Volume per atom, density and minimum direct gap of crystals that contain nitrogen: calculated values

The following table gives calculated values of the volume per atom, density and minimum direct gap for 8 crystals that contain nitrogen. All calculations were carried out with rSCAN in GPAW.

```
crystal	structure	volume per atom (Å³)	density (g/cm³)	minimum direct gap (eV)
Li2CN2	I4/mmm	11.731	1.53	4.02
AlBN2	R3m	8.180	3.34	4.64
ScAlN2	P3m1	12.290	3.38	3.62
AgNO3	R3m	12.102	4.66	2.74
LiZnN	half-Heusler	9.617	4.97	1.07
YAlN2	P4/mmm	12.004	4.98	0.92
ScInN2	P4/mmm	11.984	6.50	1.40
InN	rock salt	12.557	8.52	1.32
```

Where the density was higher, the minimum direct gap was mostly smaller. An exception was found in ScInN2 and LiZnN. Although the density was higher for ScInN2 (6.50 g/cm³) than for LiZnN (4.97 g/cm³), the minimum direct gap of ScInN2 was larger: 1.40 eV against 1.07 eV. InN and YAlN2 also ran against the tendency. InN had the higher density, 8.52 g/cm³ against 4.98 g/cm³, but its minimum direct gap was larger, 1.32 eV compared with 0.92 eV. The values of the minimum direct gap spanned the range between YAlN2, with 0.92 eV, and AlBN2, with 4.64 eV.